## Tin interstitials compared by defect formation energy and maximum shift of a host atom

The table lists defect formation energy and maximum shift of a host atom for 13 tin interstitials, all calculated at the MACE-MPA-0 level with MACE.

| crystal | crystal structure | defect | defect formation energy (eV) | max. shift of a host atom (Å) |
|---|---|---|---|---|
| SiSn | wurtzite | Sn interstitial, cell of 37 atoms | 1.668 | 3.8 |
| Ge3Sn | P6_3mc | Sn interstitial, cell of 33 atoms | 2.103 | 2.7 |
| Si3Ge2Sn | P3m1 | Sn interstitial, +1% biaxial strain in the (0001) plane, cell of 25 atoms | 2.592 | 2.6 |
| Si3SnC4 | P-43m | Sn interstitial, cell of 33 atoms | 6.707 | 2.2 |
| AuSn4 | C2/c | Sn interstitial, cell of 31 atoms | 1.339 | 2.2 |
| SiGe2Sn | P-4m2 | Sn interstitial, cell of 33 atoms | 2.468 | 1.6 |
| Si2GeSn | R3m | Sn interstitial, cell of 53 atoms | 2.836 | 1.2 |
| ZrHf2SnO8 | I-42m | Sn interstitial, cell of 25 atoms | 8.197 | 1.1 |
| Ba2TiSnO6 | Fm-3m | Sn interstitial, cell of 31 atoms | 8.282 | 1.0 |
| SnC | wurtzite | Sn interstitial, cell of 37 atoms | 3.688 | 0.8 |
| InAg6Sn | P4/mmm | Sn interstitial, cell of 33 atoms | 2.178 | 0.6 |
| ZrTiSn2S8 | C2/m | Sn interstitial, cell of 25 atoms | -0.483 | 0.3 |
| Cs2SnI4BrCl | I4mm | Sn interstitial, cell of 37 atoms | -0.287 | 0.3 |

No clear relation between maximum shift of a host atom and defect formation energy shows up in this table.